Using GPAW 26.7.0 at the HSE06@PBE level, I obtained the minimum direct gap, ionisation energy and electron affinity of 10 films that contain selenium, as listed below. I did not relax the structures again, as this had been done beforehand with LDA.

<table>
<tr><th>crystal</th><th>crystal structure</th><th>film</th><th>minimum direct gap (eV)</th><th>ionisation energy (eV)</th><th>electron affinity (eV)</th></tr>
<tr><td>K2Se(111)</td><td>antifluorite</td><td>4.3 Å</td><td>2.9</td><td>3.9</td><td>1.2</td></tr>
<tr><td>Cd2SeS(100)</td><td>Pmn2_1</td><td>6.3 Å</td><td>2.8</td><td>6.5</td><td>3.7</td></tr>
<tr><td>Zn4SeS3(11-20)</td><td>P3m1</td><td>7.6 Å</td><td>3.7</td><td>6.8</td><td>3.0</td></tr>
<tr><td>LiBSe2(11-20)</td><td>P3m1</td><td>8.8 Å</td><td>2.2</td><td>5.0</td><td>2.8</td></tr>
<tr><td>MgHgSe2(11-20)</td><td>P3m1</td><td>4.3 Å</td><td>3.0</td><td>6.5</td><td>3.5</td></tr>
<tr><td>Mg2SeS(11-20)</td><td>R3m</td><td>14.2 Å</td><td>3.9</td><td>6.9</td><td>2.9</td></tr>
<tr><td>PbSe(110)</td><td>rock salt</td><td>17.4 Å</td><td>1.0</td><td>4.8</td><td>3.8</td></tr>
<tr><td>MgZnSe2(11-20)</td><td>R3m</td><td>8.1 Å</td><td>3.4</td><td>6.6</td><td>3.2</td></tr>
<tr><td>ZnCdSe2(11-20)</td><td>P3m1</td><td>6.1 Å</td><td>2.9</td><td>6.4</td><td>3.5</td></tr>
<tr><td>Zn2CdSe3(11-20)</td><td>P3m1</td><td>8.1 Å</td><td>2.7</td><td>6.3</td><td>3.6</td></tr>
</table>

The minimum direct gap ranges from 1.0 eV for PbSe(110) up to 3.9 eV for Mg2SeS(11-20). In most cases, the crystal with the larger minimum direct gap also has the higher ionisation energy. One counterexample is K2Se(111) compared with Zn2CdSe3(11-20). Its minimum direct gap is larger (2.9 eV versus 2.7 eV), while its ionisation energy is lower (3.9 eV versus 6.3 eV). Split into two groups, the table gives a mean minimum direct gap of 3.5 eV for the 3 crystals that contain sulfur and 2.6 eV for all others.